### Survey of c-axis thermal expansion coefficient at 300 K, longitudinal speed of sound, heat capacity at 300 K and Grüneisen parameter across crystals that contain arsenic

The 7 crystals that contain arsenic considered here were each calculated with PBEsol, using VASP, and their c-axis thermal expansion coefficient at 300 K, longitudinal speed of sound, heat capacity at 300 K and Grüneisen parameter are collected in the table.

| crystal | c-axis thermal expansion coefficient at 300 K (×10⁻⁶/K) | longitudinal speed of sound (km/s) | isobaric heat capacity at 300 K (J/(K·mol of atoms)) | Grüneisen parameter at 300 K |
|---|---|---|---|---|
| GaInAs2 (R3m) | 5.92 | 4.35 | 23.67 | 0.7 |
| Ga4SbAs3 (P3m1) | 6.06 | 4.58 | 23.52 | 0.7 |
| Ga2BAs3 (P3m1) | 4.69 | 5.36 | 22.07 | 0.8 |
| NaSnAs (P6_3mc) | 29.00 | 3.45 | 24.53 | 1.1 |
| B2AsN (P-4m2) | 2.35 | 9.51 | 15.03 | 1.2 |
| SrZn2As2 (P-3m1) | 17.45 | 4.34 | 24.38 | 1.4 |
| Al2AsP (R-3m) | 9.86 | 6.48 | 23.73 | 1.8 |

Among the crystals in the table, B2AsN has the highest longitudinal speed of sound, at 9.51 km/s, and NaSnAs has the lowest longitudinal speed of sound, at 3.45 km/s. Crystals with a higher heat capacity at 300 K tend to have a lower longitudinal speed of sound, although the trend is not without exceptions. An exception is Al2AsP. Its heat capacity at 300 K (23.73 J/(K·mol of atoms)) is higher than that of Ga4SbAs3 (23.52 J/(K·mol of atoms)), yet its longitudinal speed of sound, 6.48 km/s, is higher than the 4.58 km/s of Ga4SbAs3.